Comparing point defects in crystals that contain sulfur by distance to the site's neighbours, maximum gap near the Fermi level and change in volume per atom

Here the calculated distance to the site's neighbours, maximum gap near the Fermi level and change in volume per atom are shown for 9 point defects in crystals that contain sulfur. The values come from r2SCAN+D3(BJ)-ATM calculations carried out in the unnamed plane-wave code.

```
crystal     crystal structure                                            defect  mean distance to neighbours (Å)  max. gap near the Fermi level (eV)  change in volume (%)
ZrHf3Se3S5                 Cm                        Sc-doped, cell of 24 atoms                             2.61                                0.64                  −1.3
BiAs2S4                    P1                        Te-doped, cell of 28 atoms                             2.68                                0.71                   2.0
WMoS4                   P-6m2  25% Sc, −0.5% biaxial strain in the (0001) plane                             2.45                                0.75                  −1.0
AlCu2BS4                  I-4                        Sn-doped, cell of 32 atoms                             2.54                                0.79                   2.9
ZrSeS                    C2/m                                             25% N                             2.06                                0.90                  −4.0
VCu3S4                  P-43m                        Sn-doped, cell of 32 atoms                             2.42                                1.24                   2.1
In2S3                    R-3c                         Y-doped, cell of 30 atoms                             2.71                                1.27                   1.2
As2S3                  P2_1/c                                          2.78% Br                             2.79                                1.37                  −0.3
ZnS                  wurtzite                         W-doped, cell of 36 atoms                             2.34                                2.17                   0.5
```

The largest change in volume per atom in the table belongs to Sn-doped AlCu2BS4 (2.9 %), and the smallest to ZrSeS with 25% N (−4.0 %). In this table, the change in volume per atom and the distance to the site's neighbours show no clear relation to each other.